The table gives calculated values for 12 films with (110) faces. It shows the electron affinity, band gap and ionisation energy. We used HSE06@PBE in GPAW for all of them. The crystal structures were relaxed with PBEsol before these calculations.

| crystal | crystal structure | film | electron affinity (eV) | band gap (eV) | ionisation energy (eV) |
|---|---|---|---|---|---|
| Cs2SnI4Br2(110) | Imm2 | 13.2 Å | 4.962 | 1.33 | 6.3 |
| Na4H3F(110) | P4/mmm | 9.5 Å | 0.782 | 4.26 | 5.0 |
| GaN(110) | zinc blende | 11.3 Å | 3.848 | 2.80 | 6.7 |
| Li4PC2N3(110) | Amm2 | 8.0 Å | 1.518 | 3.96 | 5.5 |
| Rb2IBr(110) | P4/mmm | 14.2 Å | 1.421 | 5.02 | 6.4 |
| RbH(110) | rock salt | 8.4 Å | 0.801 | 3.06 | 3.9 |
| SnO2(110) | I4_1/amd | 5.7 Å | 4.988 | 3.60 | 8.6 |
| Hf3Sn3S10O2(110) | – | 8 Å, O at the surface | 4.837 | 1.67 | 6.5 |
| C(110) | diamond | 22.7 Å, H-capped | 0.833 | 2.66 | 3.5 |
| SiGe(110) | zinc blende | 11.8 Å, H-capped | 3.225 | 1.56 | 4.8 |
| BP(110) | zinc blende | 9.6 Å | 4.794 | 1.21 | 6.0 |
| Rb4HCl3(110) | P4/mmm | 16.1 Å | 0.793 | 3.85 | 4.6 |

The electron affinity is largest for SnO2(110), at 4.988 eV. It is smallest for Na4H3F(110), at 0.782 eV. In most cases, a higher ionisation energy goes with a larger electron affinity. There may be exceptions. An exception is Na4H3F(110). Its ionisation energy is higher than that of C(110), at 5.0 eV against 3.5 eV. Its electron affinity is smaller, though, at 0.782 eV against 0.833 eV. The 3 crystals that contain tin have a mean electron affinity of 4.929 eV. For the rest, the mean is 2.002 eV. Rb2IBr(110) and Hf3Sn3S10O2(110) have almost the same ionisation energy, 6.4 eV and 6.5 eV. But their electron affinity is clearly different: 1.421 eV for Rb2IBr(110) and 4.837 eV for Hf3Sn3S10O2(110).